Listed below are 10 point defects in crystals that contain tungsten together with their substitution energy and density of states near the Fermi level. All values were obtained from PBE+D3(BJ) calculations performed in VASP.

| crystal | crystal structure | defect | substitution energy (eV) | DOS within 0.4 eV of the Fermi level (states/eV per atom) |
|---|---|---|---|---|
| HfW3S8 | P-6m2 | Sb-doped, cell of 36 atoms | 4.4 | 0.199 |
| NbW2MoSe8 | Pmm2 | Ga-doped, cell of 24 atoms | 2.9 | 0.333 |
| NbWTe2Se2 | P-6m2 | In-doped, cell of 24 atoms | 2.5 | 0.633 |
| NbWS4 | P-6m2 | N-doped, cell of 24 atoms | 1.9 | 0.407 |
| NbWSe2S2 | Cm | P-doped, cell of 36 atoms | 1.9 | 0.456 |
| W2Te3Se | Pm | As-doped, cell of 24 atoms | 0.6 | 0.317 |
| ZrPdWS6 | Cm | Se-doped, cell of 27 atoms | 0.3 | 0.205 |
| TaWS4 | P-3m1 | Sc-doped, cell of 36 atoms | 0.0 | 0.289 |
| WSnSe4 | P-6m2 | In-doped, cell of 24 atoms | -0.2 | 0.272 |
| VWTe2S2 | P-6m2 | Se-doped, cell of 24 atoms | -0.8 | 0.408 |

No systematic connection between the substitution energy and the density of states near the Fermi level is apparent in these data. Of the crystals listed, In-doped NbWTe2Se2 has the highest density of states near the Fermi level (0.633 states/eV per atom) and Sb-doped HfW3S8 the lowest (0.199 states/eV per atom). Only neutral defects are included, and the energies assume that atoms are exchanged with the pure elements.